### Calculated Debye temperature and effective hole mass of crystals of space group Cmc2_1 that contain sulfur

I calculated the Debye temperature and effective hole mass of 6 crystals of space group Cmc2_1 that contain sulfur with PBEsol, using VASP, and the values are collected below.

\begin{tabular}{lrr}
\hline
crystal & elastic Debye temperature (K) & hole mass (mₑ) \\
\hline
Mg2CdSeS2 & 252.4 & 0.7 \\
Li2S3 & 334.0 & 1.1 \\
RbKS3 & 212.2 & 2.5 \\
RbNaS3 & 215.4 & 2.6 \\
CsRbS3 & 162.3 & 2.9 \\
CsKS3 & 184.7 & 3.1 \\
\hline
\end{tabular}

Broadly, the effective hole mass falls as the Debye temperature rises across the table, though not in every case. One exception is Li2S3: its Debye temperature is higher than that of Mg2CdSeS2 (334.0 K against 252.4 K), yet its effective hole mass is larger (1.1 mₑ against 0.7 mₑ). Of all entries, CsKS3 shows the largest effective hole mass, at 3.1 mₑ, while the smallest effective hole mass belongs to Mg2CdSeS2, at 0.7 mₑ. Split by whether they contain rubidium, the crystals give mean effective hole masses of 2.7 mₑ (the 3 that do) and 1.6 mₑ (the rest).